A table of crystals of space group Pmm2 that contain oxygen with their density of states near the Fermi level and net spin moment per atom

The table below lists the density of states near the Fermi level and net spin moment per atom of 12 crystals of space group Pmm2 that contain oxygen, all calculated with rev-vdW-DF2 in VASP.

| crystal | DOS within 0.2 eV of the Fermi level (states/eV per atom) | net moment per atom (μB) |
|---|---|---|
| AlFeCl2O2 | 0.57 | 0.7 |
| Ni2SBr2O | 0.48 | 0.1 |
| Ti2AlFeO6 | 0.54 | 0.5 |
| CoSbSO2 | 0.41 | 0.5 |
| Ni2SCl2O | 0.46 | 0.1 |
| FeSbSO2 | 0.41 | 0.6 |
| Cr2SeI2O | 0.44 | 1.0 |
| FeBiSO2 | 0.51 | 0.7 |
| LaCoSO2 | 0.61 | 0.0 |
| Co2SeI2O | 1.02 | 0.3 |
| Mn2SeI2O | 0.29 | 1.4 |
| TiAlSb2O6 | 0.20 | 0.1 |

In this set of crystals, knowing the density of states near the Fermi level tells us little about the net spin moment per atom. The largest net spin moment per atom in the table belongs to Mn2SeI2O (1.4 μB). The smallest belongs to LaCoSO2 (0.0 μB). If we pick out the 3 crystals that contain selenium, their mean net spin moment per atom is 0.9 μB, compared with 0.4 μB for the remaining ones. As always with such calculations, they do not show whether all of these crystals can be made, and some have only been studied on paper.